# Calculated density, elastic constant C11 and lattice parameter a of crystals with the antifluorite structure

Here we collect 13 crystals with the antifluorite structure. For each one the table gives the density, elastic constant C11 and lattice parameter a, calculated with PBE using CP2K.

| crystal | density (g/cm³) | C11 (GPa) | a (Å) |
|---|---|---|---|
| Co2P | 7.20 | 426.9 | 5.16 |
| Cu2Pt | 10.76 | 118.3 | 5.84 |
| Ti2Ni | 5.12 | 158.8 | 5.85 |
| Al2Ru | 5.08 | 179.1 | 5.87 |
| Al2Pt | 7.88 | 175.3 | 5.94 |
| Zn2Pt | 10.10 | 117.8 | 5.98 |
| Ga2Pt | 10.18 | 130.6 | 6.02 |
| Al2Au | 7.54 | 144.7 | 6.05 |
| Mg2Si | 1.98 | 119.0 | 6.36 |
| Mg2Ge | 3.02 | 105.7 | 6.44 |
| In2Pt | 10.32 | 125.3 | 6.49 |
| Hg2Pt | 14.20 | 98.9 | 6.53 |
| Ag2Pb | 9.05 | 42.2 | 6.77 |

Co2P comes out on top in elastic constant C11, at 426.9 GPa, while Ag2Pb sits at the bottom with 42.2 GPa. On the whole, a larger lattice parameter a goes with a lower elastic constant C11 in this table. Expect some exceptions. An example that breaks the pattern: Al2Au (lattice parameter a 6.05 Å, elastic constant C11 144.7 GPa) and Cu2Pt (lattice parameter a 5.84 Å, elastic constant C11 118.3 GPa). Although the lattice parameter a of Al2Au is larger, its elastic constant C11 is higher. The series Al2Pt 175.3 GPa, Ga2Pt 130.6 GPa, In2Pt 125.3 GPa shows a steady drop in elastic constant C11 as one element moves down its group.